# Calculated formation energy, mean nearest-neighbour distance and density of crystals of space group P4/mmm

The table below gives formation energy, mean nearest-neighbour distance and density for 12 crystals of space group P4/mmm, calculated with SevenNet-0 using SevenNet 0.13.0.

| crystal | formation energy (eV/atom) | mean nearest-neighbour distance (Å) | density (g/cm³) |
|---|---|---|---|
| K3Nb2SbO9 | -2.1688 | 2.19 | 4.735 |
| Sc2AlGaN4 | -1.2385 | 2.15 | 4.826 |
| BaSrO4 | -1.8872 | 1.90 | 4.987 |
| Na2TaNbO6 | -2.5469 | 2.16 | 5.413 |
| CeWPb2S6 | -0.5702 | 2.58 | 5.898 |
| Ba2Zr3PbO9 | -2.9810 | 2.29 | 6.535 |
| Ti6PdPt | -0.4692 | 2.82 | 7.514 |
| LaLuGa2O6 | -2.5098 | 2.07 | 7.939 |
| MnFeNi6 | -0.0369 | 2.51 | 8.614 |
| Al2CoIr | -0.7956 | 2.52 | 10.002 |
| Fe2PtRu | -0.0105 | 2.62 | 12.353 |
| TiTaW2 | -0.2075 | 2.78 | 14.995 |

The formation energy ranges from -2.9810 eV/atom for Ba2Zr3PbO9 to -0.0105 eV/atom for Fe2PtRu. Across the table, a larger mean nearest-neighbour distance tends to go with a higher formation energy.

Compare Ba2Zr3PbO9 with BaSrO4. Although Ba2Zr3PbO9 has the larger mean nearest-neighbour distance (2.29 Å, against 1.90 Å), its formation energy of -2.9810 eV/atom is lower than the -1.8872 eV/atom of BaSrO4. The same happens for K3Nb2SbO9 and Sc2AlGaN4. Although K3Nb2SbO9 has a larger mean nearest-neighbour distance (2.19 Å, against 2.15 Å for Sc2AlGaN4), its formation energy is lower, at -2.1688 eV/atom compared with -1.2385 eV/atom. A nearly equal mean nearest-neighbour distance does not mean a similar formation energy. Sc2AlGaN4 has 2.15 Å and -1.2385 eV/atom, Na2TaNbO6 has 2.16 Å and -2.5469 eV/atom.